**Crystals of space group Pm that contain sulfur and their band gaps**

This table holds calculated values for 8 crystals of space group Pm that contain sulfur. It gives their band gaps. HSE06 in VASP was used. Relaxation of the structures was done earlier, with PBE+D3(BJ). The column for mean atomic mass follows directly from each formula. The results say nothing about whether each crystal can be made. Some of them exist only on paper.

\begin{tabular}{lrr}
\hline
crystal & mean atomic mass (u) & band gap (eV) \\
\hline
In8Te2Se5S & 100.0 & 0.988 \\
PtSnSe2S2 & 89.3 & 0.841 \\
Sn4Se7S & 88.3 & 1.087 \\
Ga8Te2Se5S & 77.5 & 1.369 \\
WMoSeS3 & 75.8 & 1.315 \\
GeSnSe2S2 & 68.9 & 0.972 \\
Al8Te2Se5S & 56.1 & 1.657 \\
ZrTiSeS5 & 47.3 & 1.420 \\
\hline
\end{tabular}

The band gap ranges from 0.841 eV for PtSnSe2S2 to 1.657 eV for Al8Te2Se5S. The mean atomic mass and the band gap tend to move in opposite directions. A higher mean atomic mass mostly goes with a smaller band gap. One exception is Sn4Se7S. It has a higher mean atomic mass than GeSnSe2S2 (88.3 u against 68.9 u), but a larger band gap (1.087 eV against 0.972 eV). The 3 crystals that contain tin have a mean band gap of 0.967 eV. The others have a mean of 1.350 eV.